For this part of the report we calculated the minimum direct gap, density, formation energy and effective electron mass of 13 crystals that contain sulfur using PBE in VASP, and the results are collected in the table.

```
crystal,structure,minimum direct gap (eV),density (g/cm³),formation energy (eV/atom),electron mass (mₑ)
CaZnCdS3,P3m1,1.54,3.39,-1.0420,0.2
CuSbS2,C2/c,1.13,4.73,-0.2213,0.6
ZrZnCu2S4,I-4,1.36,4.20,-0.7922,0.6
Cd5Te2SeS2,I-4m2,0.40,5.21,-0.5357,0.1
Mg2Zn4Se5S,P3m1,1.47,4.24,-0.8837,0.1
Mg2Cd2HgS5,P3m1,0.70,4.21,-0.8396,0.2
Mg3HgSe2S2,Pmm2,1.33,3.99,-1.0292,0.2
KNaH2S2,Pm,2.89,1.64,-0.7087,0.4
Pb3SeS2,P3m1,1.33,5.79,-0.3940,0.4
TiAg2WS6,R3,0.65,5.35,-0.4294,0.6
GeSeS,I2_12_12_1,1.89,3.69,-0.2809,0.8
LaAsS3,P2_1/m,1.36,4.45,-1.1611,0.4
Zn3CdTe2S2,P-4m2,0.78,5.02,-0.5514,0.1
```

- The highest density we found belongs to Pb3SeS2, at 5.79 g/cm³. The lowest belongs to KNaH2S2, at 1.64 g/cm³.
- In general, the minimum direct gap goes down as the density goes up, although not in every case.
- One case that goes against this is Pb3SeS2 compared with Mg2Cd2HgS5. With a density of 5.79 g/cm³ against 4.21 g/cm³, Pb3SeS2 has the higher density, but its minimum direct gap of 1.33 eV is larger than the 0.70 eV of Mg2Cd2HgS5.
- Mg2Zn4Se5S compared with Mg3HgSe2S2 does not follow the tendency either. With 4.24 g/cm³ against 3.99 g/cm³, Mg2Zn4Se5S has the higher density, yet Mg2Zn4Se5S has a minimum direct gap of 1.47 eV, which is larger than the 1.33 eV we got for Mg3HgSe2S2.

PBE usually gives volumes slightly larger than measured, so the densities come out slightly too low.